## Crystals that contain platinum: volume per atom, density and formation energy

Here we collect the volume per atom, density and formation energy of 9 crystals that contain platinum. The values come from calculations with PET-OMat-S, run in UPET 0.3.1. The mean atomic mass comes from the chemical formula, not from the calculations.

| crystal | structure | volume per atom (Å³) | density (g/cm³) | formation energy (eV/atom) | mean atomic mass (u) |
|---|---|---|---|---|---|
| Pt4C | Pm-3m | 14.41 | 18.27 | 0.44 | 158.5 |
| Pd3Pt3Si2 | Pmmm | 14.71 | 13.55 | -0.38 | 120.1 |
| MnFeNi3Pt3 | Pmm2 | 13.18 | 13.73 | -0.23 | 109.0 |
| ZrPtSi | Pnma | 16.53 | 10.52 | -1.17 | 104.8 |
| MnCo3Pt2 | P4/mmm | 12.79 | 13.46 | -0.04 | 103.6 |
| Cu3Pt | P-6m2 | 13.05 | 12.27 | -0.06 | 96.4 |
| Ni4Pt3RuSi8 | Pm | 13.66 | 8.71 | -0.55 | 71.6 |
| MnFe2Ni8Pt | Pmm2 | 11.57 | 9.94 | -0.13 | 69.3 |
| Ni3PtSi4 | Pm | 12.97 | 7.74 | -0.52 | 60.4 |

Of all crystals here, ZrPtSi has the largest volume per atom, with 16.53 Å³. At the other end is MnFe2Ni8Pt, with 11.57 Å³. The volume per atom and the mean atomic mass tend to rise together. A larger volume per atom usually goes with a higher mean atomic mass.

An exception is ZrPtSi. Its volume per atom of 16.53 Å³ is larger than the 14.41 Å³ of Pt4C. Its mean atomic mass of 104.8 u is lower than the 158.5 u of Pt4C. Crystals that contain manganese number 3. On average their volume per atom is 12.51 Å³, against 14.22 Å³ for the others. The volume per atom of MnCo3Pt2 (12.79 Å³) is close to that of Ni3PtSi4 (12.97 Å³). The mean atomic mass is not. It is 103.6 u for MnCo3Pt2 and 60.4 u for Ni3PtSi4.